The following table summarizes the density, volume per atom and formation energy of 15 crystals that contain tin, as calculated with VASP at the PBEsol level.

| crystal | structure | density (g/cm³) | volume per atom (Å³) | formation energy (eV/atom) |
|---|---|---|---|---|
| Si3Ge3Sn2 | P3m1 | 4.594 | 24.38 | 0.105 |
| Mg8SiSn3 | Pm-3m | 3.287 | 24.36 | -0.189 |
| NiCu4AgSn2 | R3m | 9.498 | 14.38 | 0.017 |
| HfCd2SnO6 | Cm | 7.578 | 13.54 | -1.980 |
| Tl2SnSe3 | P-1 | 7.202 | 29.37 | -0.338 |
| Ge2SnTe3 | I4/mmm | 6.481 | 27.62 | -0.134 |
| Si3Ge6Sn5 | R3m | 5.043 | 26.19 | 0.083 |
| Hg2GeSnBi3P | P1 | 8.260 | 31.42 | 0.131 |
| Cd2GeSnAs4 | Aem2 | 5.561 | 26.72 | -0.033 |
| TiCuSn | P6_3mc | 7.778 | 16.38 | -0.284 |
| GeSnTe2S2 | C2 | 4.615 | 30.62 | -0.151 |
| ZrGe2SnO8 | P2/m | 6.099 | 10.96 | -2.149 |
| Ba2SnPbSe6 | P4/mmm | 5.824 | 30.63 | -0.767 |
| NbSnH4 | R-3m | 6.941 | 8.60 | 0.094 |
| Li5AlAgSn | R3m | 3.604 | 16.60 | -0.263 |

No clear relation between the volume per atom and the formation energy is apparent in this table. The highest formation energy in the table is found for Hg2GeSnBi3P (0.131 eV/atom), and the lowest for ZrGe2SnO8 (-2.149 eV/atom). Whether all of these crystals can actually be prepared is not shown by calculations of this type, and some of them exist only as theoretical structures.